In-plane Young's modulus and band gap of single layers that contain nitrogen

The table lists the in-plane Young's modulus and band gap of 6 single layers that contain nitrogen. All values were calculated with LDA in VASP.

| crystal | in-plane Young's modulus (N/m) | band gap (eV) |
|---|---|---|
| ZrHfI2N2 | 158.68 | 0.7 |
| B3PN2 | 213.10 | 1.9 |
| ZrHfN2Cl2 | 135.39 | 2.1 |
| GaN | 115.80 | 2.4 |
| AlN | 115.03 | 3.0 |
| BN | 282.20 | 4.6 |

The table shows no clear relation between the band gap and the in-plane Young's modulus. The band gap ranges from 0.7 eV for ZrHfI2N2 to 4.6 eV for BN.